Calculated minimum direct gap, ionisation energy and electron affinity for films with (110) faces

The table below lists the minimum direct gap, ionisation energy and electron affinity of 11 films with (110) faces, all calculated with rSCAN in VASP 6.6.1. Before these calculations, each structure was relaxed with another method, PBEsol.

```json
[
  {"crystal": "SiC(110)", "crystal structure": "zinc blende", "film": "9.2 Å, H-capped", "minimum direct gap (eV)": 2.42, "ionisation energy (eV)": 5.35, "electron affinity (eV)": 2.93},
  {"crystal": "CsI(110)", "crystal structure": "CsCl type", "film": "19.1 Å", "minimum direct gap (eV)": 4.14, "ionisation energy (eV)": 5.21, "electron affinity (eV)": 1.07},
  {"crystal": "AlN(110)", "crystal structure": "–", "film": "11 Å, Al at the surface", "minimum direct gap (eV)": 3.29, "ionisation energy (eV)": 5.88, "electron affinity (eV)": 2.82},
  {"crystal": "SiO2(110)", "crystal structure": "I-42d", "film": "8.8 Å", "minimum direct gap (eV)": 4.26, "ionisation energy (eV)": 8.57, "electron affinity (eV)": 4.35},
  {"crystal": "BN(110)", "crystal structure": "zinc blende", "film": "12.7 Å", "minimum direct gap (eV)": 3.65, "ionisation energy (eV)": 6.98, "electron affinity (eV)": 3.88},
  {"crystal": "AgCl(110)", "crystal structure": "rock salt", "film": "9.6 Å", "minimum direct gap (eV)": 1.44, "ionisation energy (eV)": 5.69, "electron affinity (eV)": 4.33},
  {"crystal": "C(110)", "crystal structure": "diamond", "film": "22.7 Å, H-capped", "minimum direct gap (eV)": 2.32, "ionisation energy (eV)": 3.03, "electron affinity (eV)": 0.71},
  {"crystal": "ZrO2(110)", "crystal structure": "I4_1/amd", "film": "7.1 Å", "minimum direct gap (eV)": 3.79, "ionisation energy (eV)": 6.20, "electron affinity (eV)": 2.41},
  {"crystal": "KHS(110)", "crystal structure": "Pmc2_1", "film": "4.1 Å", "minimum direct gap (eV)": 3.51, "ionisation energy (eV)": 4.52, "electron affinity (eV)": 1.01},
  {"crystal": "GaAlN2(110)", "crystal structure": "P4/mmm", "film": "4.1 Å", "minimum direct gap (eV)": 2.42, "ionisation energy (eV)": 4.61, "electron affinity (eV)": 3.14},
  {"crystal": "V2Cd2O7(110)", "crystal structure": "C2/m", "film": "5.4 Å", "minimum direct gap (eV)": 3.00, "ionisation energy (eV)": 7.68, "electron affinity (eV)": 4.73}
]
```

The electron affinity and the ionisation energy are broadly linked, in that crystals with a larger electron affinity mostly show a higher ionisation energy. One exception is GaAlN2(110). Its electron affinity of 3.14 eV is larger than the 2.41 eV of ZrO2(110), but its ionisation energy, at 4.61 eV, is lower than that of ZrO2(110), at 6.20 eV. No crystal here exceeds SiO2(110) in ionisation energy, which reaches 8.57 eV, and none falls below C(110), at 3.03 eV.